**Maximum gap near the Fermi level and distance to the site's neighbours for a set of point defects in crystals that contain copper**

The table below lists the maximum gap near the Fermi level and distance to the site's neighbours of 14 point defects in crystals that contain copper, as calculated with HSE06 in the unnamed plane-wave code.

\begin{tabular}{lrrrr}
\hline
crystal & crystal structure & defect & max. gap near the Fermi level (eV) & mean distance to neighbours (Å) \\
\hline
ZnCu2SiS4 & Pmn2\_1 & Sb-doped, cell of 32 atoms & 1.06 & 2.49 \\
Cu2GeO4 & I4\_1/amd & Ga-doped, cell of 28 atoms & 2.71 & 1.86 \\
GaCuSe2 & I-42d & C-doped, cell of 40 atoms & 0.96 & 1.96 \\
BaScCuSe3 & Cmcm & 25\% Pb & 1.06 & 2.81 \\
Cu2ZnSnS4 & I-42m & Ca-doped, cell of 32 atoms & 1.20 & 2.63 \\
BaYCuS3 & Cmcm & Ag-doped, cell of 36 atoms & 2.20 & 2.52 \\
InCuSiSe4 & I-4 & B-doped, cell of 35 atoms & 2.09 & 2.06 \\
GaInCuAgSe4 & I-4 & Zn-doped, cell of 32 atoms & 0.88 & 2.50 \\
CuBSe2 & I-42d & S-doped, cell of 32 atoms & 2.38 & 1.95 \\
CuInS2 & I-42d & 25\% Cd & 0.87 & 2.55 \\
CuPN2 & I-42d & 25\% Mo & 0.99 & 1.91 \\
InCuSe2 & I-42d & 10\% W & 0.66 & 2.43 \\
BaCuSi2P3 & P2\_1/m & Al-doped, cell of 28 atoms & 0.78 & 2.39 \\
GaCuTe2 & I-42d & 10\% Ag & 1.30 & 2.75 \\
\hline
\end{tabular}

Of the crystals listed, Ga-doped Cu2GeO4 has the largest maximum gap near the Fermi level (2.71 eV), while InCuSe2 with 10% W has the smallest maximum gap near the Fermi level (0.66 eV). When the maximum gap near the Fermi level is compared with the distance to the site's neighbours, no consistent pattern is found for these crystals.